## Fermi velocity, volume per atom and formation energy in crystals of space group P3m1

This table covers 6 crystals of space group P3m1. It gives their Fermi velocity, volume per atom and formation energy, calculated with rev-vdW-DF2. The program was CP2K 2026.2. Unlike the other columns, the mean atomic mass follows from the formula.

```
crystal	mean atomic mass (u)	mean Fermi velocity (×10⁵ m/s)	volume per atom (Å³)	formation energy (eV/atom)
TiMoCN	42	2.527	10.3	-0.69
NbBiBr	127	3.609	25.7	-0.31
AuBiSe2	141	4.178	29.9	0.03
AuBiS2	118	4.979	27.0	-0.03
GePbC2	76	5.037	15.5	1.29
TaSbF	107	5.879	19.1	-0.82
```

AuBiSe2 has the largest volume per atom in the table, 29.9 Å³. TiMoCN has the smallest volume per atom, 10.3 Å³. The volume per atom and the mean atomic mass tend to rise together. A larger volume per atom usually comes with a higher mean atomic mass. Not every pair fits. For AuBiS2 the volume per atom is 27.0 Å³ and the mean atomic mass is 118 u. For NbBiBr they are 25.7 Å³ and 127 u. The mean atomic mass of AuBiS2 is lower, although its volume per atom is larger. Split the table. The 3 crystals that contain bismuth average 27.5 Å³ in volume per atom. The others average 15.0 Å³.